## Crystals of space group P31m that contain nitrogen: effective hole mass, band gap and effective electron mass

For 10 crystals of space group P31m that contain nitrogen, the effective hole mass, band gap and effective electron mass were calculated with r2SCAN, using VASP, and are given in the following table.

\begin{tabular}{lrrr}
\hline
crystal & hole mass (mₑ) & band gap (eV) & electron mass (mₑ) \\
\hline
In6P5N & 0.152 & 0.3 & 0.056 \\
ScIn5N6 & 0.423 & 1.0 & 0.151 \\
Sc3Al3In5BN12 & 0.848 & 1.4 & 0.203 \\
Ga6AsN5 & 0.388 & 1.4 & 0.146 \\
AlGa3In2N6 & 0.438 & 1.7 & 0.162 \\
Sc3Al3GaB5N12 & 0.986 & 2.5 & 1.297 \\
AlIn2Si3C3N3 & 0.512 & 2.7 & 0.293 \\
Sc3Al3Ga5BN12 & 0.756 & 2.7 & 0.275 \\
Al5GaN6 & 0.707 & 4.4 & 0.301 \\
Al3GaB2N6 & 0.673 & 4.5 & 0.423 \\
\hline
\end{tabular}

A larger effective hole mass goes, as a rule, with a larger effective electron mass. An exception is Sc3Al3In5BN12 compared with Al3GaB2N6. Although Sc3Al3In5BN12 has the larger effective hole mass, 0.848 mₑ against 0.673 mₑ, its effective electron mass of 0.203 mₑ is smaller than the 0.423 mₑ of Al3GaB2N6. Of all crystals listed, Sc3Al3GaB5N12 has the largest effective hole mass (0.986 mₑ) and In6P5N the smallest (0.152 mₑ).